# Computed values: density, formation energy and lattice parameter a of crystals of space group Pm-3

VASP 6.6.1 was used with r2SCAN to calculate the density, formation energy and lattice parameter a of 16 crystals of space group Pm-3. The table gives the results. Unlike the other columns, the mean atomic mass is fixed by the formula. It was not calculated.

| crystal | density (g/cm³) | mean atomic mass (u) | formation energy (eV/atom) | a (Å) |
|---|---|---|---|---|
| Zr6AlSn | 6.585 | 87 | -0.3301 | 5.5908 |
| Nb6InPt | 10.057 | 108 | -0.2482 | 5.2319 |
| Ta6SiGe | 14.618 | 148 | -0.2366 | 5.1270 |
| Mo6SiGe | 9.454 | 85 | -0.2351 | 4.9160 |
| Nb6GaSn | 8.648 | 93 | -0.2138 | 5.2319 |
| AlPtMo6 | 10.779 | 100 | -0.1970 | 4.9718 |
| Hf6AlSn | 12.028 | 152 | -0.1950 | 5.5175 |
| AlIrMo6 | 10.789 | 99 | -0.1775 | 4.9643 |
| Nb6InSn | 8.802 | 99 | -0.1343 | 5.3041 |
| Nb6GaPb | 9.535 | 104 | -0.0822 | 5.2572 |
| RhIrMo6 | 11.798 | 109 | -0.0430 | 4.9673 |
| Nb6InPb | 9.651 | 110 | -0.0076 | 5.3288 |
| Ta6InSn | 14.691 | 165 | 0.0062 | 5.3028 |
| V6InSn | 7.410 | 67 | 0.0073 | 4.9438 |
| RhIrW6 | 18.658 | 175 | 0.0428 | 4.9924 |
| InW6Sn | 16.586 | 167 | 0.3912 | 5.1149 |

- No clear trend links the lattice parameter a to the mean atomic mass in these crystals.
- The lattice parameter a is largest for Zr6AlSn and smallest for Mo6SiGe. The values are 5.5908 Å and 4.9160 Å.
- Consider V6InSn 4.9438 Å, Nb6InSn 5.3041 Å, Ta6InSn 5.3028 Å. Only one element changes, moving down a group. The lattice parameter a rises at some steps and falls at others.